# Sheets that contain tungsten: minimum direct gap, energy above the bulk, mean nearest-neighbour distance and layer spacing

Below are the minimum direct gap, energy above the bulk, mean nearest-neighbour distance and layer spacing of 13 sheets that contain tungsten, as calculated using LDA in SIESTA 5.4.2.

```
crystal,form,minimum direct gap (eV),energy above the bulk (J/m²),mean nearest-neighbour distance (Å),layer spacing (Å)
Cu2WS4,2 layers,2.00,0.33,2.24,4.7776
WMoS4,3 layers,1.58,0.29,2.39,5.9844
WS2,4 layers,1.94,0.30,2.39,5.9929
W2MoSe3S3,2 layers,1.53,0.33,2.43,6.1851
WMoSe2S2,2 layers,1.56,0.32,2.43,6.2013
WSeS,2 layers,1.65,0.28,2.44,6.2588
W2TeS3,2 layers,1.53,0.32,2.44,6.0450
W2Se3S,2 layers,1.45,0.29,2.46,6.3989
WMoSe4,3 layers,1.30,0.30,2.53,6.4194
WSe2,4 layers,1.65,0.35,2.54,6.3455
W2TeSe3,2 layers,1.08,0.35,2.57,6.5426
WTeSe,2 layers,1.16,0.30,2.60,6.7154
WTe2,4 layers,1.09,0.36,2.72,6.8569
```

On the whole, crystals with a larger minimum direct gap have a smaller layer spacing. WSe2 and W2TeS3 are an exception: the minimum direct gap of WSe2 is larger (1.65 eV against 1.53 eV), but its layer spacing of 6.3455 Å is larger than that of W2TeS3 (6.0450 Å). WSeS and W2MoSe3S3 should be flagged as well. In spite of the larger minimum direct gap of WSeS (1.65 eV, compared with 1.53 eV for W2MoSe3S3), the layer spacing of WSeS is larger, at 6.2588 Å against 6.1851 Å. At the top of the range for minimum direct gap is Cu2WS4, with 2.00 eV. At the bottom is W2TeSe3, with 1.08 eV. For the 4 entries that contain tellurium, the mean minimum direct gap is 1.22 eV. The remaining entries have a mean of 1.63 eV.